# Maximum shift of a host atom, outward shift of the neighbours, defect formation energy and density of states near the Fermi level of nitrogen vacancies in crystals that contain nitrogen

The table lists maximum shift of a host atom, outward shift of the neighbours, defect formation energy and density of states near the Fermi level for 11 nitrogen vacancies in crystals that contain nitrogen, calculated with PBEsol in the unnamed code.

| crystal | crystal structure | defect | max. shift of a host atom (Å) | mean outward shift of neighbours (Å) | defect formation energy (eV) | DOS within 0.4 eV of the Fermi level (states/eV per atom) |
|---|---|---|---|---|---|---|
| VWN2 | Imm2 | N vacancy, cell of 31 atoms | 0.042 | 0.00 | 2.465 | 0.44 |
| Ta3Nb5N8 | Pm | N vacancy (site 3 of 4), cell of 31 atoms | 0.043 | -0.01 | 3.047 | 0.28 |
| HfTaN2 | Amm2 | N vacancy (site 1 of 2), cell of 35 atoms | 0.048 | 0.00 | 3.104 | 0.33 |
| Hf3N2 | R-3m | N vacancy, cell of 34 atoms | 0.049 | 0.04 | 3.814 | 0.42 |
| TaW7N8 | Pm | N vacancy (site 8 of 8), cell of 31 atoms | 0.073 | -0.02 | 0.736 | 0.42 |
| RuWN | P4/nmm | N vacancy, cell of 23 atoms | 0.088 | 0.00 | 0.667 | 0.68 |
| Sc4InN3 | P6_3/mmc | N vacancy (site 2 of 2), cell of 47 atoms | 0.095 | 0.08 | 4.604 | 0.32 |
| ZrTi5N6 | C2/m | N vacancy (next to 5 Ti and 1 Zr), cell of 35 atoms | 0.111 | 0.09 | 2.804 | 0.40 |
| ZrHfTi2N4 | C2/m | N vacancy (next to 2 Hf, 3 Ti and 1 Zr), cell of 31 atoms | 0.114 | 0.07 | 3.075 | 0.39 |
| ZrHf2Ti2N5 | C2/m | N vacancy (next to 3 Hf, 2 Ti and 1 Zr), cell of 29 atoms | 0.139 | 0.07 | 3.298 | 0.40 |
| Zr2HfTi3N6 | Cm | N vacancy (next to 1 Hf, 3 Ti and 2 Zr), cell of 35 atoms | 0.161 | 0.08 | 3.043 | 0.39 |

The outward shift of the neighbours ranges from -0.02 Å for the N vacancy in TaW7N8 to 0.09 Å for the N vacancy in ZrTi5N6. A larger maximum shift of a host atom tends to go with a larger outward shift of the neighbours in this set. Compare the N vacancy in TaW7N8 with the N vacancy in VWN2: maximum shift of a host atom 0.073 Å and 0.042 Å, outward shift of the neighbours -0.02 Å and 0.00 Å. Here the larger maximum shift of a host atom comes with the smaller outward shift of the neighbours. Another case is the N vacancy in RuWN against the N vacancy in Hf3N2. The maximum shift of a host atom is 0.088 Å for the N vacancy in RuWN and 0.049 Å for the N vacancy in Hf3N2, so the N vacancy in RuWN has the larger maximum shift of a host atom. Its outward shift of the neighbours, however, is smaller, at 0.00 Å compared with 0.04 Å for the N vacancy in Hf3N2. The defects are neutral. Their energies are for atoms exchanged with the pure elements.